### Films with (11-20) faces: calculated work function and surface energy

Table 1 gives calculated values of work function and surface energy for 16 films with (11-20) faces. The calculations used r2SCAN and were run in GPAW.

| crystal | crystal structure | film | work function (eV) | surface energy (J/m²) |
|---|---|---|---|---|
| PdSe(11-20) | NiAs type | 3.8 Å | 4.8 | 0.453 |
| PdTe(11-20) | NiAs type | 8.3 Å | 4.8 | 0.497 |
| Pb2SeS(11-20) | R-3m | 6.5 Å | 4.4 | 0.612 |
| SnC(11-20) | R-3m | 5.3 Å | 4.0 | 0.634 |
| BaPdAs(11-20) | P-6m2 | 4.3 Å | 3.5 | 0.821 |
| Al3CuAg(11-20) | P3m1 | 8.4 Å | 4.5 | 0.901 |
| GePbC(11-20) | P-3m1 | 7.7 Å | 4.4 | 0.915 |
| LiMoC2(11-20) | R-3m | 9.2 Å | 4.6 | 0.966 |
| AlP(11-20) | NiAs type | 8.9 Å | 5.6 | 1.042 |
| MgZr(11-20) | R-3m | 9.1 Å | 3.3 | 1.402 |
| AuPt(11-20) | WC type | 7.0 Å | 5.0 | 1.444 |
| Al3NiCu(11-20) | P-3m1 | 4.1 Å | 4.7 | 1.530 |
| Ni2PtSi4(11-20) | R-3m | 9.2 Å | 4.9 | 1.626 |
| CuIr(11-20) | R-3m | 4.0 Å | 4.4 | 2.455 |
| TiTaC(11-20) | P3m1 | 7.6 Å | 3.3 | 3.145 |
| ZrB2(11-20) | P6/mmm | 6.3 Å | 4.0 | 3.514 |

Crystals that contain aluminium number 3 in this table. Their mean work function is 4.9 eV, compared with 4.3 eV for the others. The table shows no clear relation between the surface energy and the work function.